**Calculated work function and density of states near the Fermi level of films with (110) faces**

For 12 films with (110) faces, we calculated the work function and density of states near the Fermi level with optB88-vdW, using CP2K 2026.2. The results are collected in the table below. Before the calculations reported here, each structure was relaxed with PBEsol.

\begin{tabular}{lrrrr}
\hline
crystal & crystal structure & film & work function (eV) & DOS within 0.2 eV of the Fermi level (states/eV per atom) \\
\hline
TaTe3Se(110) & – & 9 Å, Se at the surface & 4.288 & 0.4 \\
TiWSi4(110) & F222 & 6.1 Å & 4.461 & 0.6 \\
W2MoSi6(110) & I4/mmm & 6.8 Å & 4.473 & 0.7 \\
AlPt(110) & – & 9 Å, Al at the surface & 4.898 & 0.4 \\
ScNbGa2(110) & – & 8 Å, Nb at the surface & 3.948 & 0.8 \\
Ti4CuAg(110) & P4/mmm & 4.1 Å & 4.050 & 1.6 \\
AlPt2Si(110) & – & 9 Å, Si at the surface & 5.130 & 0.4 \\
Pd(110) & fcc & 6.8 Å & 5.021 & 2.2 \\
WMoSi4(110) & P4/mmm & 6.8 Å & 4.398 & 0.6 \\
MoSiGe(110) & I4mm & 9.2 Å & 4.523 & 0.5 \\
W3Mo4(110) & C2/m & 8.6 Å & 4.600 & 0.9 \\
Ta(110) & bcc & 18.5 Å & 5.101 & 1.3 \\
\hline
\end{tabular}

For AlPt2Si(110) and Ta(110) the work function is nearly the same, 5.130 eV and 5.101 eV, whereas the density of states near the Fermi level differs clearly: 0.4 states/eV per atom for AlPt2Si(110) and 1.3 states/eV per atom for Ta(110). Knowing the work function of a crystal in this set says little about its density of states near the Fermi level. Splitting the table, we find a mean density of states near the Fermi level of 0.6 states/eV per atom for the 5 crystals that contain silicon and of 1.1 states/eV per atom for all others.